Computed degree of spin polarisation near the Fermi level, density of states near the Fermi level and net spin moment per atom for a set of crystals that contain rhodium

For 6 crystals that contain rhodium, the table reports degree of spin polarisation near the Fermi level, density of states near the Fermi level and net spin moment per atom as obtained from calculations with HSE06. These calculations were carried out in the unnamed plane-wave code. The geometries used here come from an earlier relaxation with PBEsol. The column of mean atomic masses is derived from the formulas, not from the calculations.

| crystal | degree of spin polarisation (%) | DOS within 0.2 eV of the Fermi level (states/eV per atom) | net moment per atom (μB) | mean atomic mass (u) |
|---|---|---|---|---|
| MnAlNiRh (Pmmm) | 50.86 | 0.2 | 1.272 | 60.9 |
| MnGaNiRh (Pmmm) | 4.91 | 0.2 | 1.226 | 71.6 |
| MnInNiRh (Pmmm) | 4.17 | 0.2 | 1.233 | 82.8 |
| MnCoRhGe (F-43m) | 41.83 | 0.2 | 1.294 | 72.4 |
| MnZnNiRh (Pmmm) | 20.23 | 0.3 | 1.229 | 70.5 |
| Co3Rh (Cu3Au type) | 60.73 | 0.5 | 1.767 | 69.9 |

The data show a tendency for the net spin moment per atom and the degree of spin polarisation near the Fermi level to move together. A crystal with a larger net spin moment per atom mostly has a higher degree of spin polarisation near the Fermi level. MnInNiRh runs against this tendency when compared with MnGaNiRh. Its net spin moment per atom is larger, with 1.233 μB as opposed to 1.226 μB. Its degree of spin polarisation near the Fermi level, however, is lower, with 4.17 % as opposed to 4.91 %. Moving one element down its group gives the series MnAlNiRh 1.272 μB, MnGaNiRh 1.226 μB, MnInNiRh 1.233 μB. The net spin moment per atom rises at some steps and falls at others.